Crystals that contain tellurium and their calculated band gap, volume per atom and density

Listed below are the band gap, volume per atom and density of 11 crystals that contain tellurium. The numbers come from calculations with rSCAN as the method and GPAW 26.7.0 as the code. The mean atomic mass in the table is not a calculated result but follows directly from the formula.

| crystal | band gap (eV) | volume per atom (Å³) | density (g/cm³) | mean atomic mass (u) |
|---|---|---|---|---|
| Cd2TeSe (P3m1) | 0.63 | 31.84 | 5.625 | 107.8 |
| CdTe (zinc blende) | 1.13 | 34.99 | 5.696 | 120.0 |
| Be4TeS3 (P-43m) | 2.24 | 16.33 | 3.303 | 32.5 |
| Hg3TeSeS (P3m1) | 0.00 | 30.41 | 7.648 | 140.1 |
| Cd2TeSe (P-4m2) | 0.88 | 31.79 | 5.634 | 107.8 |
| TlCuTe2 (P-4m2) | 0.00 | 31.36 | 6.926 | 130.8 |
| Rb2TeBr6 (Fm-3m) | 2.13 | 35.39 | 4.056 | 86.4 |
| MgZn2Cd3Te6 (P3m1) | 1.35 | 32.57 | 5.344 | 104.8 |
| Zn3TeSeS (P3m1) | 0.88 | 23.32 | 5.161 | 72.5 |
| BeTe (zinc blende) | 2.34 | 22.57 | 5.024 | 68.3 |
| SrAg2Te2 (P-3m1) | 1.34 | 29.44 | 6.300 | 111.7 |

- Of all crystals in the table, Hg3TeSeS has the highest density, at 7.648 g/cm³, and Be4TeS3 the lowest, at 3.303 g/cm³.
- As a rule, where the density is higher, the mean atomic mass is higher too.
- The density of Zn3TeSeS is higher than that of Rb2TeBr6, 5.161 g/cm³ compared with 4.056 g/cm³, and still its mean atomic mass is lower: 72.5 u for Zn3TeSeS, 86.4 u for Rb2TeBr6.
- Although the atoms of Rb2TeBr6 are heavier, it is the less dense of the two because they take up more room: 35.39 Å³ per atom against 23.32 Å³ for Zn3TeSeS.